Below are PBE+D3(BJ) values of formation energy, mean nearest-neighbour distance and band gap for 8 crystals of space group P-3m1 that contain oxygen, all calculated with the unnamed code.

| crystal | formation energy (eV/atom) | mean nearest-neighbour distance (Å) | band gap (eV) |
|---|---|---|---|
| NiO2 | −0.6913 | 1.88 | 0.844 |
| In2CdSiO4 | −1.1063 | 2.02 | 0.000 |
| WMoO4 | −1.8926 | 2.04 | 0.408 |
| In2CdGeO4 | −0.8956 | 2.06 | 0.000 |
| HfIn2CdO4 | −1.6019 | 2.09 | 0.000 |
| In2CdSnO4 | −0.9724 | 2.10 | 0.000 |
| Ti3Te2O4 | −1.9862 | 2.26 | 0.000 |
| Bi3Te2O | −0.3236 | 2.86 | 0.000 |

- The mean nearest-neighbour distance is largest for Bi3Te2O, at 2.86 Å, and smallest for NiO2, at 1.88 Å.
- A larger mean nearest-neighbour distance mostly goes with a smaller band gap, though not in every case.
- WMoO4 runs against this trend: its mean nearest-neighbour distance is larger than that of In2CdSiO4 (2.04 Å against 2.02 Å), yet its band gap is larger (0.408 eV against 0.000 eV).
- The mean nearest-neighbour distance of In2CdSiO4 (2.02 Å) is close to that of WMoO4 (2.04 Å), yet their band gap values differ clearly (0.000 eV and 0.408 eV).

Whether each of these crystals can actually be made is not settled by such calculations, and some are known only in theory.